For 11 crystals of space group P4/mmm I computed the maximum atomic spin moment and Fermi velocity with PBEsol in GPAW 26.7.0, and the results are collected in the table below.

| crystal | max. spin moment of an atom (μB) | mean Fermi velocity (×10⁵ m/s) |
|---|---|---|
| CoSi2 | 0.1 | 3.008 |
| NbCo2Pt | 0.5 | 3.070 |
| V2MnFe | 0.7 | 2.569 |
| Sc2AlCo | 0.7 | 3.807 |
| Sc2InCo | 0.8 | 4.310 |
| Al2FeRu | 0.9 | 3.515 |
| LaMnAl2 | 1.3 | 2.697 |
| MnAl2Fe | 2.1 | 2.659 |
| MnZn2Au | 2.6 | 5.467 |
| Fe2NiPt | 2.7 | 4.156 |
| FeCoO2 | 3.6 | 1.464 |

MnZn2Au has the highest Fermi velocity in the table at 5.467 ×10⁵ m/s, while FeCoO2 has the lowest at 1.464 ×10⁵ m/s. Comparing the Fermi velocity with the maximum atomic spin moment row by row, no consistent pattern shows up.